Effective hole mass, energy above the bulk, band gap and mean nearest-neighbour distance of single layers

I ran rVV10 calculations in the unnamed plane-wave code for 16 single layers, and the table collects the resulting effective hole mass, energy above the bulk, band gap and mean nearest-neighbour distance.

```
crystal,hole mass (mₑ),energy above the bulk (J/m²),band gap (eV),mean nearest-neighbour distance (Å)
FeSn2C6N6,2.88,0.5,3.428,1.3569
V2MoO8,6.60,0.5,1.246,1.7299
Sn2O3,1.13,0.5,1.809,2.1116
SnPb5O6,6.33,0.5,2.228,2.3011
MgPSe3,0.55,0.3,1.914,2.3430
Ge3As2P,1.20,0.4,1.404,2.4391
GaInS2,3.27,0.3,1.623,2.4729
InS,3.83,0.3,1.485,2.5659
MoSe2,0.67,0.5,1.397,2.5676
GeSnSeS,0.34,0.5,1.296,2.5751
In2SeS,3.56,0.3,1.411,2.6305
SiBiTe3,0.80,0.4,1.322,2.6438
MoTe2,0.70,0.5,1.032,2.7629
HfIn2Se3,0.45,0.5,0.511,2.7941
ScInTe3,0.22,0.3,0.423,2.8568
Bi2Te3,0.55,0.4,0.813,3.1461
```

At the top end of the band gap column sits FeSn2C6N6 with 3.428 eV. At the bottom end sits ScInTe3 with 0.423 eV. Crystals with a larger band gap tend to have a smaller mean nearest-neighbour distance, though this is a tendency rather than a strict rule.

InS goes against this. Its band gap is larger than that of V2MoO8 (1.485 eV against 1.246 eV), yet its mean nearest-neighbour distance is larger (2.5659 Å against 1.7299 Å). Averaged over the 4 entries that contain tin, the band gap is 2.190 eV, compared with 1.215 eV for the remaining ones.